For 15 crystals of space group R-3m, we calculated the Young's modulus and elastic constant C33 with PET-OMat-S as implemented in UPET. The column for mean atomic mass is derived from the formula, not from the calculations.

```
crystal	mean atomic mass (u)	Young's modulus (GPa)	C33 (GPa)
SrCoF6	32.57	42.13	127.3
CdNiTe2	106.58	58.53	75.4
Pb5Se4S	138.39	59.62	63.0
Cu6AsP3	54.91	64.85	127.7
GdYBi2	166.03	65.66	71.9
YInP2	66.42	80.88	121.4
InCo3PbS2	80.42	119.24	168.5
Cu6Pt	82.34	152.58	247.0
CoCu3	62.39	156.31	265.0
Cu4Pt	89.85	163.59	252.9
MnFe2Ni12Pd	61.09	227.14	340.1
Sc4GaN5	31.96	273.62	400.6
TaCrN2	65.24	291.70	300.1
Zr3TaC4	62.83	417.73	445.3
Ta4VC5	83.48	458.38	510.4
```

The Young's modulus is highest for Ta4VC5 and lowest for SrCoF6. Crystals with a higher elastic constant C33 tend to have a higher Young's modulus as well. The tendency does not hold for SrCoF6 and GdYBi2. Although SrCoF6 has a higher elastic constant C33, 127.3 GPa compared with 71.9 GPa, its Young's modulus of 42.13 GPa is lower than the 65.66 GPa of GdYBi2. Averaged over the 3 crystals that contain tantalum, the Young's modulus is 389.27 GPa, against 122.01 GPa for the rest.